Elastic constant C33 and formation energy for crystals that contain indium: calculated values

Below, the elastic constant C33 and formation energy are listed for 18 crystals that contain indium. These values were obtained from calculations with MACE-MPA-0 in MACE 0.3.16.

| crystal | structure | C33 (GPa) | formation energy (eV/atom) |
|---|---|---|---|
| Ti4AlInC2 | P-6m2 | 252.89 | -0.73 |
| Sc2Hf2InN5 | R-3m | 241.86 | -1.52 |
| Y2AlInO6 | R3 | 231.70 | -2.98 |
| GaIn3Cd2O8 | R-3m | 207.03 | -1.64 |
| ScAl2InN4 | I-4 | 192.02 | -1.08 |
| YScInN3 | I4mm | 160.90 | -1.09 |
| InCd2AsO2 | I4/mmm | 127.92 | -0.66 |
| Zr6InCoSb | P-62m | 124.72 | -0.43 |
| GaInS3 | R32 | 124.41 | -0.48 |
| GaIn3S6 | R3 | 114.24 | -0.50 |
| Al3InSbAs3 | R3m | 112.95 | -0.32 |
| In2S3 | R-3c | 109.61 | -0.52 |
| Li4In2CoAu | R3m | 108.24 | -0.25 |
| In3B2Sb4P | R3m | 94.93 | 0.25 |
| La2ScInO6 | R3 | 89.25 | -3.16 |
| Y2InSn5 | I4/mmm | 74.25 | -0.44 |
| AlIn2SbAs2 | I-4m2 | 72.86 | -0.24 |
| In3Au2 | P-3m1 | 46.32 | -0.19 |

The formation energy ranges from -3.16 eV/atom for La2ScInO6 to 0.25 eV/atom for In3B2Sb4P. The elastic constant C33 and the formation energy broadly run in opposite directions: the crystals with a higher elastic constant C33 mostly have a lower formation energy. Against this tendency, InCd2AsO2 has a higher elastic constant C33 than La2ScInO6 (127.92 GPa against 89.25 GPa) and still a higher formation energy (-0.66 eV/atom against -3.16 eV/atom). The mean formation energy is -2.11 eV/atom among the 4 crystals that contain oxygen and -0.54 eV/atom among the others.